These 10 point defects in crystals that contain sulfur are listed with their change in volume per atom and distance to the site's neighbours, which we calculated with PET-OMat-S+D3(BJ) in UPET.

| crystal | crystal structure | defect | change in volume (%) | mean distance to neighbours (Å) |
|---|---|---|---|---|
| Ga2In2Se3S | P3m1 | Co-doped, cell of 32 atoms | −1.8 | 2.3845 |
| MoSeS | P-3m1 | N-doped, cell of 36 atoms | −0.6 | 2.0155 |
| Ga2SeS | P-6m2 | Br-doped, cell of 32 atoms | 0.3 | 2.6223 |
| HfS2 | CdI2 type | Bi-doped, cell of 27 atoms | 2.7 | 2.7281 |
| WMo3Se7S | P3m1 | I-doped, cell of 36 atoms | 1.2 | 2.7342 |
| CdHgSeS | R3m | Bi-doped, cell of 28 atoms | 2.1 | 2.7923 |
| W3MoSe6S2 | Pm | Bi-doped, cell of 24 atoms | 1.7 | 2.8605 |
| Sb2S3 | Pnma | 8.33% P | −1.2 | 2.5909 |
| WMoS4 | P-6m2 | Re-doped, −1% biaxial strain in the (0001) plane, cell of 24 atoms | 0.4 | 2.3840 |
| ZnIn2S4 | I-4 | 10% Sn | 0.0 | 2.4379 |

- The largest distance to the site's neighbours belongs to Bi-doped W3MoSe6S2, at 2.8605 Å, and the smallest distance to the site's neighbours to N-doped MoSeS, at 2.0155 Å.
- Sort by change in volume per atom and the distance to the site's neighbours mostly climbs along, though a few crystals step out of line.
- Re-doped WMoS4 breaks this: its change in volume per atom is larger than that of Sb2S3 with 8.33% P, 0.4 % against −1.2 %, yet its distance to the site's neighbours is smaller, 2.3840 Å against 2.5909 Å.
- Compare N-doped MoSeS with Co-doped Ga2In2Se3S as well. The change in volume per atom is larger for N-doped MoSeS, −0.6 % against −1.8 %, yet the distance to the site's neighbours of N-doped MoSeS is smaller: 2.0155 Å against 2.3845 Å for Co-doped Ga2In2Se3S.